The table below lists the density of states near the Fermi level, formation energy and mean nearest-neighbour distance of 11 crystals of space group P4/mmm, calculated with r2SCAN in VASP.

| crystal | DOS within 0.2 eV of the Fermi level (states/eV per atom) | formation energy (eV/atom) | mean nearest-neighbour distance (Å) |
|---|---|---|---|
| ZnCuH2 | 0.217 | 0.557 | 1.9157 |
| GaAuRe2 | 0.745 | 0.508 | 2.6427 |
| ZnAl6Hg | 0.336 | 0.125 | 2.8124 |
| InTl2Bi3 | 0.448 | 0.070 | 3.3249 |
| Cu7Ir | 0.426 | 0.050 | 2.5357 |
| InAgPt6 | 0.864 | -0.199 | 2.8198 |
| TlCu4Se3 | 0.370 | -0.250 | 2.5588 |
| TiTa2Nb2Ru5 | 0.816 | -0.417 | 2.6904 |
| LuYAl6 | 0.309 | -0.448 | 2.9531 |
| Sr2ZrRuO6 | 0.202 | -2.817 | 2.1633 |
| BaCaNb2O6 | 0.241 | -3.099 | 2.1756 |

Of all entries, ZnCuH2 has the highest formation energy (0.557 eV/atom) and BaCaNb2O6 the lowest (-3.099 eV/atom). Knowing the formation energy of a crystal in this table says little about its density of states near the Fermi level. Calculations of this kind do not show whether all of these crystals can be made. Some of them exist only on paper.